Electronic permittivity, band gap, formation energy and volume per atom for a set of crystals that contain germanium

The entries in the table are the electronic permittivity, band gap, formation energy and volume per atom of 11 crystals that contain germanium, computed with PBEsol in the unnamed plane-wave code.

```
crystal    structure  electronic relative permittivity  band gap (eV)  formation energy (eV/atom)  volume per atom (Å³)
ZnGa2GeN4      I-42m                               6.1           1.63                      −0.441                11.331
ZnGeO3           R3c                               4.8           1.66                      −1.586                 9.554
Mg2TiGeO6       C2/m                               4.9           2.29                      −2.515                 9.421
HfGe2N4        I-42d                               7.3           2.65                      −0.548                11.506
GeO2          P6_222                               2.8           3.19                      −1.586                16.441
SiGeO4            P2                               2.8           4.21                      −2.245                13.167
Th2SiGeO8      I-4m2                               3.9           4.37                      −3.124                13.806
MgSc2GeO6     P2_1/c                               4.6           4.41                      −2.889                 9.956
TiGeO4         F-43m                               2.7           4.42                      −2.327                22.626
Zr2SiGeO8      I-4m2                               4.4           4.69                      −2.915                11.327
Si3GeO8           P1                               2.1           4.93                      −2.514                17.632
```

The electronic permittivity ranges from 2.1 for Si3GeO8 to 7.3 for HfGe2N4. If the crystals are compared in pairs, the one with the larger volume per atom mostly has the lower electronic permittivity. The trend does not hold for HfGe2N4 and ZnGeO3. With 11.506 Å³, HfGe2N4 has the larger volume per atom (against 9.554 Å³ for ZnGeO3), but its electronic permittivity is higher: 7.3 against 4.8. Although the volume per atom is almost equal for HfGe2N4 (11.506 Å³) and Zr2SiGeO8 (11.327 Å³), the electronic permittivity differs markedly, 7.3 against 4.4.